Crystals that contain germanium: volume per atom, density of states near the Fermi level and Fermi velocity

Using GPAW 26.7.0 with PBEsol, we computed the volume per atom, density of states near the Fermi level and Fermi velocity of 7 crystals that contain germanium. The table gives the values.

| crystal | volume per atom (Å³) | DOS within 0.2 eV of the Fermi level (states/eV per atom) | mean Fermi velocity (×10⁵ m/s) |
|---|---|---|---|
| GePbAs2 (R3m) | 27.532 | 0.402 | 7.2 |
| InGe (NiAs type) | 23.562 | 0.468 | 10.0 |
| MgCdGe (I-4m2) | 22.154 | 0.461 | 8.7 |
| MgGeP2 (R-3m) | 17.540 | 0.485 | 5.8 |
| MnNiRuGe (F-43m) | 12.604 | 0.752 | 2.8 |
| Cu3Ge (Cu3Au type) | 12.336 | 0.310 | 9.9 |
| CoNiSiGe (Pmmm) | 11.476 | 0.583 | 4.6 |

In most cases, the crystals with the higher density of states near the Fermi level showed the lower Fermi velocity. The trend did not hold for InGe and GePbAs2: InGe had the higher density of states near the Fermi level (0.468 states/eV per atom, against 0.402 states/eV per atom for GePbAs2), but its Fermi velocity, 10.0 ×10⁵ m/s, was higher than that of GePbAs2, 7.2 ×10⁵ m/s.